### Calculated minimum direct gaps of crystals of three elements

We report calculated minimum direct gaps for 14 crystals of three elements. Calculations used BLYP in VASP. Input structures were relaxed with r2SCAN in a separate step. The mean atomic mass column is obtained from composition alone, not from the calculations.

| crystal | minimum direct gap (eV) | mean atomic mass (u) |
|---|---|---|
| ZrSiO4 (P2) | 4.9 | 30.6 |
| HfSiO4 (P2) | 4.8 | 45.1 |
| ZrTi3O8 (Pm) | 3.2 | 30.2 |
| NaSbO3 (P4/mbm) | 1.8 | 38.5 |
| NaSbO3 (Pnma) | 1.6 | 38.5 |
| Cs2PtBr6 (Fm-3m) | 1.4 | 104.5 |
| NaSbO3 (Cmcm) | 1.2 | 38.5 |
| Zn2SnO4 (Imma) | 1.1 | 44.8 |
| Ga2AsP (Cm) | 1.0 | 61.3 |
| Ag3PO4 (R3c) | 0.8 | 52.3 |
| Nb2Pd3Se8 (Pbam) | 0.7 | 87.4 |
| Cd4Te3Se (P-43m) | 0.5 | 113.9 |
| Ag3AsO4 (R3c) | 0.4 | 57.8 |
| Nb2Pd3Te8 (Pbam) | 0.3 | 117.4 |

The minimum direct gap of ZrSiO4, 4.9 eV, is the maximum of the set. The minimum, 0.3 eV, belongs to Nb2Pd3Te8. Crystals with a higher mean atomic mass tend to have a smaller minimum direct gap. For Cs2PtBr6 and Ag3PO4 the trend does not hold: Cs2PtBr6 has the higher mean atomic mass (104.5 u, 52.3 u for Ag3PO4), and its minimum direct gap of 1.4 eV is larger than the 0.8 eV of Ag3PO4.